**Calculated volume per atom and density of crystals of two elements**

Calculations with vdW-DF-C09 in SIESTA 5.4.2 yield the volume per atom and density of 11 crystals of two elements, which the table collects. Unlike the other columns, the mean atomic mass is taken from the formula, not from the calculations.

| crystal | mean atomic mass (u) | volume per atom (Å³) | density (g/cm³) |
|---|---|---|---|
| CdAg3 (Cu3Au type) | 109.0 | 17.43 | 10.4 |
| PtIr (R-3m) | 193.7 | 14.64 | 22.0 |
| NiSb2 (Pnnm) | 100.7 | 21.03 | 8.0 |
| HfCd2 (cubic Laves) | 134.4 | 20.23 | 11.0 |
| LaCu5 (P6/mmm) | 76.1 | 15.15 | 8.3 |
| RuSb2 (Pnnm) | 114.9 | 21.65 | 8.8 |
| AgSn (CsCl type) | 113.3 | 21.62 | 8.7 |
| Ga2Se3 (P-3m1) | 75.3 | 22.15 | 5.6 |
| MgSe (NiAs type) | 51.6 | 20.72 | 4.1 |
| CuIr (Cmmm) | 127.9 | 13.26 | 16.0 |
| WC (WC type) | 97.9 | 10.39 | 15.6 |

Of the crystals in the table, Ga2Se3 has the largest volume per atom, 22.15 Å³, and WC the smallest volume per atom, 10.39 Å³. The density and the volume per atom mostly move in opposite directions: crystals with a higher density usually show a smaller volume per atom.

RuSb2 and MgSe go against this tendency: RuSb2 has the higher density of the two (8.8 g/cm³ against 4.1 g/cm³), yet its volume per atom, 21.65 Å³, is larger than that of MgSe, 20.72 Å³. The mean atomic mass of RuSb2 is 114.9 u, while that of MgSe is 51.6 u. This difference outweighs the larger volume per atom of RuSb2 and makes it the denser crystal.